Calculations were carried out with the unnamed code at the PBE level for 9 crystals of 5 elements. The band gap, mean nearest-neighbour distance and bulk modulus obtained are listed below. The mean atomic mass was determined from the formula of each crystal, not from the calculations.

```
crystal	band gap (eV)	mean atomic mass (u)	mean nearest-neighbour distance (Å)	bulk modulus (GPa)
K4Na2Al2AsP3 (Cm)	1.369	35.3	2.8126	23.54
ZnCdGeSnO6 (R3)	1.521	46.5	1.9527	85.33
MgZnCd2S3O (Pm)	0.699	53.3	2.2516	45.05
BaSrHfTiO6 (Pmmm)	2.367	54.7	2.1787	160.94
Ti4Ta2NbVSi8 (Cmmm)	0.000	57.6	2.5674	150.19
AlIn6BP6N2 (Imm2)	0.000	58.8	2.1788	79.10
Rb3KNiHgO4 (Amm2)	1.316	61.9	2.2346	24.32
Zr2Hf2Si4SeS3 (I4mm)	0.000	68.9	2.6212	76.82
Ni2Ru2Si2GeSn (Pm)	0.000	70.9	2.4078	156.31
```

For the 3 entries that contain silicon, the band gap averages 0.000 eV. The remaining entries average 1.212 eV. The mean atomic mass and the band gap are found to change in opposite directions in most cases.

Not every pair fits. For BaSrHfTiO6 the mean atomic mass is 54.7 u and the band gap is 2.367 eV. For K4Na2Al2AsP3 they are 35.3 u and 1.369 eV. The band gap of BaSrHfTiO6 is larger, although its mean atomic mass is higher. A further exception is observed for Rb3KNiHgO4 and Ti4Ta2NbVSi8: the mean atomic mass of Rb3KNiHgO4 is higher (61.9 u against 57.6 u), but its band gap is larger than that of Ti4Ta2NbVSi8 (1.316 eV against 0.000 eV).